Outward shift of the neighbours, density of states near the Fermi level and maximum shift of a host atom for point defects in crystals that contain nitrogen, as calculated

For 12 point defects in crystals that contain nitrogen, the table gives the outward shift of the neighbours, density of states near the Fermi level and maximum shift of a host atom. These are calculated values, obtained with PBE in the unnamed plane-wave code.

<table>
<tr><th>crystal</th><th>crystal structure</th><th>defect</th><th>mean outward shift of neighbours (Å)</th><th>DOS within 0.4 eV of the Fermi level (states/eV per atom)</th><th>max. shift of a host atom (Å)</th></tr>
<tr><td>Sc5PN4</td><td>R-3m</td><td>Sc vacancy (site 2 of 3), cell of 29 atoms</td><td>0.164</td><td>0.1</td><td>0.2</td></tr>
<tr><td>Hf4AlN3</td><td>P6_3/mmc</td><td>N vacancy (site 1 of 2), cell of 47 atoms</td><td>0.043</td><td>0.3</td><td>0.0</td></tr>
<tr><td>ZrHfTiN3</td><td>Imm2</td><td>Ti-on-Hf antisite, cell of 30 atoms</td><td>-0.019</td><td>0.4</td><td>0.1</td></tr>
<tr><td>TaW2N3</td><td>P-6m2</td><td>N vacancy (next to 6 W), cell of 23 atoms</td><td>-0.030</td><td>0.3</td><td>0.1</td></tr>
<tr><td>Zr3CN2</td><td>C2/m</td><td>Zr vacancy (next to 2 C and 4 N), cell of 23 atoms</td><td>0.107</td><td>0.2</td><td>0.1</td></tr>
<tr><td>In2AsN</td><td>R3m</td><td>In vacancy (3-fold site), −2% biaxial strain in the (0001) plane, cell of 27 atoms</td><td>0.422</td><td>0.2</td><td>0.4</td></tr>
<tr><td>Zr4HfC2N3</td><td>R3m</td><td>Zr vacancy (site 2 of 4), cell of 29 atoms</td><td>0.139</td><td>0.2</td><td>0.1</td></tr>
<tr><td>TaWN2</td><td>Imm2</td><td>N vacancy (next to 2 Ta and 4 W), cell of 31 atoms</td><td>-0.023</td><td>0.3</td><td>0.0</td></tr>
<tr><td>HfWN2</td><td>P-6m2</td><td>Hf-on-W antisite, cell of 36 atoms</td><td>0.062</td><td>0.2</td><td>0.1</td></tr>
<tr><td>WMoN2</td><td>Pmm2</td><td>W vacancy, cell of 31 atoms</td><td>0.072</td><td>0.5</td><td>0.1</td></tr>
<tr><td>Zr6HfC2N5</td><td>Cm</td><td>N vacancy (site 5 of 5), cell of 27 atoms</td><td>0.065</td><td>0.3</td><td>0.1</td></tr>
<tr><td>Ta2Nb3N5</td><td>P-6m2</td><td>Nb-on-Ta antisite, cell of 40 atoms</td><td>0.011</td><td>0.1</td><td>0.0</td></tr>
</table>

The outward shift of the neighbours ranges from -0.030 Å for the N vacancy in TaW2N3 up to 0.422 Å for the In vacancy in In2AsN. As a rule of thumb, a larger outward shift of the neighbours goes with a larger maximum shift of a host atom in this table, with some exceptions. One exception: the N vacancy in Hf4AlN3 has a larger outward shift of the neighbours than the N vacancy in TaW2N3 (0.043 Å against -0.030 Å), while its maximum shift of a host atom is smaller (0.0 Å against 0.1 Å).